Tabulated maximum gap near the Fermi level and maximum atomic spin moment for point defects in crystals that contain oxygen

For 8 point defects in crystals that contain oxygen, the maximum gap near the Fermi level and maximum atomic spin moment were computed with CP2K using PBEsol. The values are collected in the table below. For the structures themselves, a prior relaxation with r2SCAN was used.

\begin{tabular}{lrrrr}
\hline
crystal & crystal structure & defect & max. gap near the Fermi level (eV) & max. spin moment of an atom (μB) \\
\hline
Al4CdO7 & C2/c & 6.25\% Hg & 2.204 & 0.207 \\
Zr2HfTiO8 & I-42m & P-doped, cell of 24 atoms & 1.158 & 0.668 \\
NaReO4 & I4\_1/a & 6.25\% N & 2.250 & 0.737 \\
Y2TaNbO8 & P2 & 6.25\% N & 2.402 & 0.769 \\
YNbO4 & C2/c & 12.5\% N & 2.226 & 0.783 \\
YAlO3 & R32 & 16.7\% N & 2.595 & 0.792 \\
HfTiO4 & I-4m2 & Hf vacancy, cell of 29 atoms & 2.145 & 1.314 \\
BiFeO3 & R3c & Au-doped, cell of 40 atoms & 0.712 & 3.889 \\
\hline
\end{tabular}

Ordering the crystals by maximum gap near the Fermi level does not bring any clear order into their values of maximum atomic spin moment. The maximum atomic spin moment ranges from 0.207 μB for Al4CdO7 with 6.25% Hg to 3.889 μB for Au-doped BiFeO3.